Maximum atomic spin moment and density of states near the Fermi level of films with (100) faces: calculated values

We consider 9 films with (100) faces. For each of them, maximum atomic spin moment and density of states near the Fermi level were calculated with PBE, using GPAW.

| crystal | crystal structure | film | max. spin moment of an atom (μB) | DOS within 0.2 eV of the Fermi level (states/eV per atom) |
|---|---|---|---|---|
| TiVO4(100) | I-4m2 | 3.8 Å | 0.743 | 0.57 |
| Zr2TiVSi4(100) | – | 8 Å, V at the surface | 1.245 | 0.64 |
| Fe2SiGe(100) | P2_1 | 13.7 Å | 1.987 | 0.91 |
| NbMnGe4(100) | – | 8 Å, Ge at the surface | 2.206 | 0.68 |
| MnFeGe4(100) | I422 | 5.9 Å | 2.239 | 0.63 |
| CaMnSi(100) | P4/nmm | 9.8 Å | 2.457 | 0.77 |
| Fe2Ni2Pt(100) | – | 7 Å, Pt at the surface | 2.881 | 1.08 |
| FeCoNi(100) | Imm2 | 6.2 Å | 2.893 | 1.16 |
| FeCo(100) | C2/m | 4.2 Å | 2.917 | 1.59 |

- A tendency appears when we sort by the density of states near the Fermi level. As the density of states near the Fermi level becomes higher, the maximum atomic spin moment mostly becomes larger.
- An exception to the trend: Fe2SiGe(100) has a higher density of states near the Fermi level than MnFeGe4(100) (0.91 states/eV per atom against 0.63 states/eV per atom), but a smaller maximum atomic spin moment (1.987 μB against 2.239 μB).
- Look at the column for the maximum atomic spin moment. Its largest entry, 2.917 μB, is that of FeCo(100). Its smallest entry, 0.743 μB, is that of TiVO4(100).